**Table of density, effective hole mass and volume per atom for crystals that contain oxygen**

This table holds calculated density, effective hole mass and volume per atom for 9 crystals that contain oxygen. The method was PBE, run in CP2K. The mean atomic mass is not a calculated result. It follows from the formula.

| crystal | density (g/cm³) | hole mass (mₑ) | volume per atom (Å³) | mean atomic mass (u) |
|---|---|---|---|---|
| PbTiO3 (cubic perovskite) | 7.990 | 0.4 | 12.60 | 60.61 |
| HfSO (P2_13) | 8.210 | 0.6 | 15.27 | 75.52 |
| MgSc2O4 (I4/mmm) | 3.765 | 1.1 | 11.23 | 25.46 |
| Sr2PdTeO6 (I4/m) | 5.952 | 1.4 | 14.10 | 50.53 |
| TiSi2SnO8 (P3) | 2.486 | 1.5 | 19.53 | 29.23 |
| Si3GeO8 (P3) | 2.387 | 1.8 | 16.51 | 23.74 |
| Li2HIO (Pnma) | 2.634 | 2.2 | 19.90 | 31.56 |
| Si2N2O (Cmc2_1) | 2.748 | 2.3 | 12.11 | 20.04 |
| WMoO6 (P4/n) | 5.583 | 2.9 | 13.97 | 46.97 |

HfSO has the highest density in the table, at 8.210 g/cm³. Si3GeO8 has the lowest, at 2.387 g/cm³. The density tends to follow the mean atomic mass. It is mostly higher where the mean atomic mass is higher. TiSi2SnO8 is an exception. Its mean atomic mass is higher than that of Si2N2O, 29.23 u against 20.04 u. Yet its density is lower, 2.486 g/cm³ against 2.748 g/cm³. The heavier atoms belong to TiSi2SnO8. So does the lower density. More room per atom explains this: 19.53 Å³ for TiSi2SnO8, 12.11 Å³ for Si2N2O. Density equals mean atomic mass over volume per atom. Of the crystals listed, 3 contain silicon. Their density averages 2.540 g/cm³, against 5.689 g/cm³ for the others.